Data on films that contain silicon: surface energy, density of states near the Fermi level and work function

Below are the surface energy, density of states near the Fermi level and work function of 10 films that contain silicon. All values come from PBEsol calculations run in VASP.

| crystal | crystal structure | film | surface energy (J/m²) | DOS within 0.2 eV of the Fermi level (states/eV per atom) | work function (eV) |
|---|---|---|---|---|---|
| CaMgSi(11-20) | P-6m2 | 6.9 Å | 1.000 | 0.725 | 3.727 |
| LaRu2Si2(100) | I4/mmm | 6.3 Å | 2.206 | 0.665 | 4.155 |
| Ni2Si(111) | antifluorite | 15.2 Å | 1.610 | 0.608 | 4.581 |
| Y2Al3SiSn(010) | Cm | 8.2 Å | 1.244 | 0.534 | 4.023 |
| YAlSi(110) | Cmcm | 11.1 Å | 1.588 | 0.458 | 4.068 |
| CoNiSiGe(010) | Pmc2_1 | 17.4 Å | 2.394 | 0.362 | 4.428 |
| Si3C(11-20) | R3m | 5.0 Å | 1.178 | 0.356 | 5.085 |
| HfTiSi4(001) | C2/m | 19.2 Å | 1.701 | 0.283 | 4.733 |
| Si4GeC(100) | Imm2 | 7.2 Å | 1.141 | 0.263 | 4.818 |
| NiSi2(110) | fluorite | 11.5 Å | 1.322 | 0.262 | 4.676 |

CaMgSi(11-20) has the highest density of states near the Fermi level, 0.725 states/eV per atom, while NiSi2(110) has the lowest, 0.262 states/eV per atom. The work function and the density of states near the Fermi level tend to move in opposite directions: a larger work function usually goes with a lower density of states near the Fermi level. The tendency does not hold for Si3C(11-20) and NiSi2(110). Although the work function of Si3C(11-20), 5.085 eV, is larger than that of NiSi2(110), 4.676 eV, its density of states near the Fermi level of 0.356 states/eV per atom is higher than the 0.262 states/eV per atom of NiSi2(110). The same holds for LaRu2Si2(100) and Y2Al3SiSn(010): although the work function of LaRu2Si2(100) is larger, at 4.155 eV against 4.023 eV for Y2Al3SiSn(010), the density of states near the Fermi level of LaRu2Si2(100) is higher, at 0.665 states/eV per atom against 0.534 states/eV per atom.